### Mean nearest-neighbour distance and work function for a set of sheets that contain selenium

For 11 sheets that contain selenium, the mean nearest-neighbour distance and work function were calculated with LDA, using CP2K, and are given in the following table.

```
crystal                      form  mean nearest-neighbour distance (Å)  work function (eV)
Ti2Te2SeS            single layer                               2.5299               5.208
FeSe                 single layer                               2.2658               4.277
MoSe2                    4 layers                               2.5106               5.133
ZrSnSe2S2                2 layers                               2.5869               6.259
CrPSe4                   2 layers                               2.2637               5.196
GeSn2Te4Se2          single layer                               2.7306               5.390
TiTeSe       parallel, Se over Ti                               2.5817               5.061
Fe2SeS               single layer                               2.1606               4.514
Sc2GeSe4             single layer                               2.5922               5.371
SiSnSe4              single layer                               2.5034               5.699
NiSe                     3 layers                               2.3221               4.757
```

Of all crystals listed, ZrSnSe2S2 has the largest work function (6.259 eV) and FeSe the smallest (4.277 eV). A larger work function goes, as a rule, with a larger mean nearest-neighbour distance. A counterexample is provided by SiSnSe4 and TiTeSe. The work function is 5.699 eV for SiSnSe4 and 5.061 eV for TiTeSe, so that of SiSnSe4 is larger. The mean nearest-neighbour distance is 2.5034 Å for SiSnSe4 and 2.5817 Å for TiTeSe, so that of SiSnSe4 is smaller. The 3 crystals that contain tin have a mean work function of 5.783 eV. For the remaining crystals the mean is 4.940 eV.